# The maximum zone-centre phonon frequency without LO shift and formation energy of crystals that contain indium

For 16 crystals that contain indium, the table shows the maximum zone-centre phonon frequency without LO shift and formation energy. These were obtained from SevenNet-l3i5 calculations in SevenNet.

| crystal | structure | max. phonon at Γ, no LO shift (cm⁻¹) | formation energy (eV/atom) |
|---|---|---|---|
| InAuPdSn | P3m1 | 157 | -0.3681 |
| In4SbAs2P | R3m | 301 | -0.1806 |
| In2SbP | P3m1 | 298 | -0.1311 |
| In2AuSb2 | P-3m1 | 135 | 0.0769 |
| AlIn4Sb5 | Cm | 259 | -0.1258 |
| ScInCd3O6 | R3m | 561 | -1.6330 |
| ScGaIn2O6 | P-6m2 | 611 | -2.0974 |
| GaIn2Te2Se | P3m1 | 123 | -0.3181 |
| Sc2InAs2P | P-6m2 | 370 | -0.5927 |
| HfIn2SiO7 | Cm | 992 | -2.3836 |
| GaInO3 | R32 | 605 | -1.6524 |
| In2AgAu6Pd | P3m1 | 155 | -0.0942 |
| In4Au | I4/mmm | 92 | -0.0722 |
| V6InSn | Pm-3 | 231 | 0.0380 |
| YAlIn2O6 | R3 | 626 | -2.3505 |
| InAuTeSe | P3m1 | 180 | -0.2171 |

The formation energy and the maximum zone-centre phonon frequency without LO shift tend to move in opposite directions. Where the formation energy is higher, the maximum zone-centre phonon frequency without LO shift is mostly lower. V6InSn does not fit the pattern when set beside GaIn2Te2Se. Its formation energy is higher (0.0380 eV/atom against -0.3181 eV/atom). Its maximum zone-centre phonon frequency without LO shift is higher (231 cm⁻¹ against 123 cm⁻¹).